This table collects 7 crystals that contain niobium. Their bulk modulus, density and shear modulus were calculated with UPET 0.3.1 at the PET-OMAD-S level.

| crystal | bulk modulus (GPa) | density (g/cm³) | shear modulus (GPa) |
|---|---|---|---|
| ScNbGe2Te8 (Cm) | 29.30 | 6.55 | 17.39 |
| ZrNb3Mo2N6 (P3m1) | 302.97 | 8.45 | 185.46 |
| TaNb2P3 (C2) | 184.80 | 8.19 | 98.48 |
| NbW2Si6 (C2/m) | 195.51 | 8.47 | 148.34 |
| Rb2NbSbO6 (Fm-3m) | 166.89 | 6.12 | 111.43 |
| Ta2Nb2TeC2S (Pmn2_1) | 210.52 | 10.41 | 114.05 |
| TaNbN2 (Pc) | 306.40 | 11.74 | 194.12 |

Looking at shear modulus and bulk modulus side by side, most crystals with a higher shear modulus also show a higher bulk modulus. The trend does not hold for NbW2Si6 and Ta2Nb2TeC2S. NbW2Si6 has a higher shear modulus than Ta2Nb2TeC2S (148.34 GPa and 114.05 GPa). Its bulk modulus of 195.51 GPa is still lower than the 210.52 GPa of Ta2Nb2TeC2S. At the upper end of the bulk modulus range is TaNbN2, with 306.40 GPa. At the lower end is ScNbGe2Te8, with 29.30 GPa.